# Volume per atom and density of states near the Fermi level of crystals that contain copper

This table holds calculated values for 15 crystals that contain copper. It gives their volume per atom and density of states near the Fermi level. r2SCAN in GPAW was used. The mean atomic mass is not a calculated result. It follows from the formula.

```json
[
  {"crystal": "Ta3Cu2 (P-3m1)", "volume per atom (Å³)": 16.67, "DOS within 0.2 eV of the Fermi level (states/eV per atom)": 0.65, "mean atomic mass (u)": 134},
  {"crystal": "TlCuTe2 (I-42d)", "volume per atom (Å³)": 31.26, "DOS within 0.2 eV of the Fermi level (states/eV per atom)": 0.07, "mean atomic mass (u)": 131},
  {"crystal": "LuCuSn (P6_3mc)", "volume per atom (Å³)": 20.43, "DOS within 0.2 eV of the Fermi level (states/eV per atom)": 0.13, "mean atomic mass (u)": 119},
  {"crystal": "NiCuPt (half-Heusler)", "volume per atom (Å³)": 14.70, "DOS within 0.2 eV of the Fermi level (states/eV per atom)": 1.03, "mean atomic mass (u)": 106},
  {"crystal": "Cu3Pt (Cu3Au type)", "volume per atom (Å³)": 12.63, "DOS within 0.2 eV of the Fermi level (states/eV per atom)": 0.40, "mean atomic mass (u)": 96},
  {"crystal": "Cu3Ag2PdSn2 (Pm)", "volume per atom (Å³)": 16.07, "DOS within 0.2 eV of the Fermi level (states/eV per atom)": 0.29, "mean atomic mass (u)": 94},
  {"crystal": "Cu2AgSn (Pm)", "volume per atom (Å³)": 15.83, "DOS within 0.2 eV of the Fermi level (states/eV per atom)": 0.23, "mean atomic mass (u)": 88},
  {"crystal": "Cu7Au (P-6m2)", "volume per atom (Å³)": 12.49, "DOS within 0.2 eV of the Fermi level (states/eV per atom)": 0.33, "mean atomic mass (u)": 80},
  {"crystal": "InCu3 (Cu3Au type)", "volume per atom (Å³)": 13.85, "DOS within 0.2 eV of the Fermi level (states/eV per atom)": 0.27, "mean atomic mass (u)": 76},
  {"crystal": "Mg3Cu3Sb4 (P-43m)", "volume per atom (Å³)": 24.23, "DOS within 0.2 eV of the Fermi level (states/eV per atom)": 0.42, "mean atomic mass (u)": 75},
  {"crystal": "ZnCuSe2 (R3m)", "volume per atom (Å³)": 21.41, "DOS within 0.2 eV of the Fermi level (states/eV per atom)": 0.48, "mean atomic mass (u)": 72},
  {"crystal": "Ti2CuRu (P4/mmm)", "volume per atom (Å³)": 14.40, "DOS within 0.2 eV of the Fermi level (states/eV per atom)": 0.92, "mean atomic mass (u)": 65},
  {"crystal": "Al3CuAg (Cm)", "volume per atom (Å³)": 15.27, "DOS within 0.2 eV of the Fermi level (states/eV per atom)": 0.29, "mean atomic mass (u)": 50},
  {"crystal": "NaCu4S4 (P-3m1)", "volume per atom (Å³)": 16.89, "DOS within 0.2 eV of the Fermi level (states/eV per atom)": 0.25, "mean atomic mass (u)": 45},
  {"crystal": "LiAl2Cu (Heusler)", "volume per atom (Å³)": 13.47, "DOS within 0.2 eV of the Fermi level (states/eV per atom)": 0.20, "mean atomic mass (u)": 31}
]
```

- The volume per atom varies without a clear pattern as the mean atomic mass changes.
- The volume per atom is largest for TlCuTe2 (31.26 Å³) and smallest for Cu7Au (12.49 Å³).
- InCu3 and Mg3Cu3Sb4 are close in mean atomic mass (76 u and 75 u). They are far apart in volume per atom (13.85 Å³ and 24.23 Å³).